Table of maximum shift of a host atom and defect formation energy: point defects in crystals that contain scandium

Unnamed-code calculations with PBE gave the maximum shift of a host atom and defect formation energy of the 9 point defects in crystals that contain scandium set out in the table.

```
crystal,crystal structure,defect,max. shift of a host atom (Å),defect formation energy (eV)
Y2Sc3AlN6,C2/m,"N interstitial, cell of 37 atoms",0.834,2.10
LaScTa2O8,Cm,"O vacancy (site 4 of 8), cell of 23 atoms",0.388,6.33
ScGa2InSe6,P-3m1,"In interstitial, cell of 41 atoms",3.760,-1.19
ScInN2,R-3m,"N vacancy (next to 6 Sc), cell of 31 atoms",0.073,3.88
ScN,rock salt,"F interstitial, cell of 33 atoms",0.285,1.14
Sc7InN8,C2/m,"Li interstitial, cell of 33 atoms",0.336,2.60
YSc2InN4,R3m,"Y vacancy, cell of 31 atoms",0.158,7.90
LaSc3N4,Cmmm,"La vacancy, cell of 31 atoms",0.160,6.19
ScInSiGeO7,P1,"Li interstitial, cell of 34 atoms",0.534,-0.26
```

For maximum shift of a host atom, the extremes are the In interstitial in ScGa2InSe6 at 3.760 Å and the N vacancy in ScInN2 at 0.073 Å, the former being the largest and the latter the smallest in the set. By and large, the maximum shift of a host atom falls as the defect formation energy rises. Crystals whose defect formation energy is higher tend to have a maximum shift of a host atom that is smaller. The O vacancy in LaScTa2O8 goes against this: its defect formation energy is higher than that of the N vacancy in ScInN2 (6.33 eV against 3.88 eV), yet its maximum shift of a host atom is larger (0.388 Å against 0.073 Å). Splitting the table, the 6 crystals that contain nitrogen average 0.308 Å in maximum shift of a host atom, and the rest average 1.561 Å.

Defect energies are given for neutral defects, with atoms exchanged with the pure elements.